The table below lists the density, formation energy and volume per atom of 13 crystals of space group Imm2, which I calculated with SevenNet-l3i5 in SevenNet 0.13.0.

\begin{tabular}{lrrr}
\hline
crystal & density (g/cm³) & formation energy (eV/atom) & volume per atom (Å³) \\
\hline
Si2GeSnO8 & 5.445 & -2.01 & 9.54 \\
YScAl2O6 & 4.658 & -3.23 & 10.12 \\
Ti3SiO4 & 4.608 & -2.11 & 10.62 \\
NbIr2RuO8 & 8.678 & -1.28 & 11.26 \\
Sc3AlInN5 & 5.092 & -1.28 & 11.31 \\
Zr2NbCN2 & 7.204 & -1.27 & 12.12 \\
Zn3Se2S & 4.757 & -0.75 & 22.47 \\
Si4GeSn & 3.623 & 0.11 & 23.20 \\
Zn5TeSe2S2 & 4.814 & -0.68 & 23.34 \\
Zn7Te2Se2S3 & 4.839 & -0.66 & 23.70 \\
Al3SbAs2 & 3.742 & -0.36 & 26.08 \\
Ca3Al2GaSb & 3.205 & -0.49 & 27.06 \\
Cd3Te2Se & 5.435 & -0.52 & 34.19 \\
\hline
\end{tabular}

Crystals with a larger volume per atom tend to have a higher formation energy as well, although the trend is not without exceptions. The tendency does not hold for Cd3Te2Se and Si4GeSn. The volume per atom of Cd3Te2Se is larger (34.19 Å³, against 23.20 Å³ for Si4GeSn). Its formation energy is lower (-0.52 eV/atom, against 0.11 eV/atom). Cd3Te2Se has the largest volume per atom in the table, at 34.19 Å³, while the smallest volume per atom, 9.54 Å³, belongs to Si2GeSnO8.